### The maximum gap near the Fermi level and maximum atomic spin moment of point defects in crystals that contain zirconium

Calculations with PBE, run in CP2K, supply the maximum gap near the Fermi level and maximum atomic spin moment of the 13 point defects in crystals that contain zirconium in the table. The crystal structures rest on a relaxation with PBEsol, carried out before the present calculations.

| crystal | crystal structure | defect | max. gap near the Fermi level (eV) | max. spin moment of an atom (μB) |
|---|---|---|---|---|
| BaZrB2O6 | R-3 | V-doped, cell of 40 atoms | 1.58 | 1.1 |
| ZrTiPb2O6 | I4mm | V-doped, cell of 40 atoms | 0.99 | 1.0 |
| ZrHfSiGeO8 | I-4 | Ta-doped, cell of 48 atoms | 3.66 | 0.9 |
| ZrSi3O8 | C2 | N-doped, cell of 24 atoms | 3.52 | 0.9 |
| ZrHfGe2O8 | I-4 | N-doped, cell of 24 atoms | 2.34 | 0.9 |
| Zr3HfO8 | I-42m | Ta-doped, cell of 24 atoms | 3.89 | 0.9 |
| ZrHfO4 | Pc | N-doped, cell of 24 atoms | 2.42 | 0.8 |
| ZrHfTi2O8 | Cmm2 | 6.25% P | 0.70 | 0.8 |
| ZrHf3O8 | Pmm2 | N-doped, cell of 24 atoms | 2.95 | 0.7 |
| Ba2ZrHfO6 | P4/mmm | F interstitial, cell of 31 atoms | 2.78 | 0.6 |
| ZrO2 | P4_2/nmc | Cl-doped, cell of 24 atoms | 3.27 | 0.5 |
| Sr2ZrTiO6 | I4/m | Sr vacancy, cell of 29 atoms | 2.59 | 0.2 |
| Zr2HfTiO8 | P-42m | Y-doped, cell of 24 atoms | 3.40 | 0.1 |

At the top of the range in maximum gap near the Fermi level stands Ta-doped Zr3HfO8 with 3.89 eV. At the bottom stands ZrHfTi2O8 with 6.25% P with 0.70 eV. Knowing the maximum gap near the Fermi level of a crystal here tells little about its maximum atomic spin moment. A mean maximum gap near the Fermi level of 1.92 eV characterizes the 4 crystals that contain titanium, while the remaining crystals average 2.93 eV.